Using PBE+D3 as implemented in VASP, the density, maximum zone-centre phonon frequency without LO shift and minimum optical phonon frequency were calculated for 14 crystals of three elements. The results are shown below. No calculation is needed for the mean atomic mass, which is determined by the formula alone.

```
crystal      structure  density (g/cm³)  mean atomic mass (u)  max. phonon at Γ, no LO shift (cm⁻¹)  min. optical phonon at Γ (cm⁻¹)
GaInSe2         P6_3mc            5.170                  85.6                                262.35                             18.1
LiSbS2            R-3m            3.997                  48.2                                284.62                             32.7
Mg3ZnSe4          Cmmm            4.721                  56.8                                324.95                             45.6
K2BrCl          P4/mmm            2.289                  48.4                                132.97                             48.5
Zn2PCl            P3m1            3.667                  49.3                                351.55                             49.8
LiSbTe2           R-3m            5.718                  96.0                                218.37                             55.1
CaHgBi    half-Heusler            8.022                 149.9                                138.01                             79.0
Mg3ZnS4           Cmmm            3.219                  33.3                                353.78                             88.5
CaAuBi    half-Heusler            9.099                 148.7                                172.27                             90.2
InB3As4          P-43m            5.384                  55.9                                585.46                             95.7
Zn2CuAu        Heusler           11.384                  97.8                                162.57                            105.0
MgGeN2            P3m1            4.292                  31.2                                803.98                            153.0
Mg3ZnO4           Cmmm            4.426                  25.3                                565.01                            154.5
B2PN                Cm            2.860                  16.7                               1047.06                            281.1
```

Of the crystals in the table, B2PN has the highest maximum zone-centre phonon frequency without LO shift, 1047.06 cm⁻¹, and K2BrCl the lowest, 132.97 cm⁻¹. If we order the crystals by mean atomic mass, the maximum zone-centre phonon frequency without LO shift mostly falls along the list. A case that runs against it is GaInSe2, whose mean atomic mass of 85.6 u exceeds the 48.4 u of K2BrCl, while its maximum zone-centre phonon frequency without LO shift of 262.35 cm⁻¹ is higher than the value for K2BrCl, 132.97 cm⁻¹. The trend also fails for InB3As4 and LiSbS2: InB3As4 has the higher mean atomic mass of the two (55.9 u against 48.2 u), but its maximum zone-centre phonon frequency without LO shift is higher, 585.46 cm⁻¹ compared with 284.62 cm⁻¹ for LiSbS2. When one element is replaced by the one below it in the periodic table, the maximum zone-centre phonon frequency without LO shift goes down each time (Mg3ZnO4 565.01 cm⁻¹, Mg3ZnS4 353.78 cm⁻¹, Mg3ZnSe4 324.95 cm⁻¹).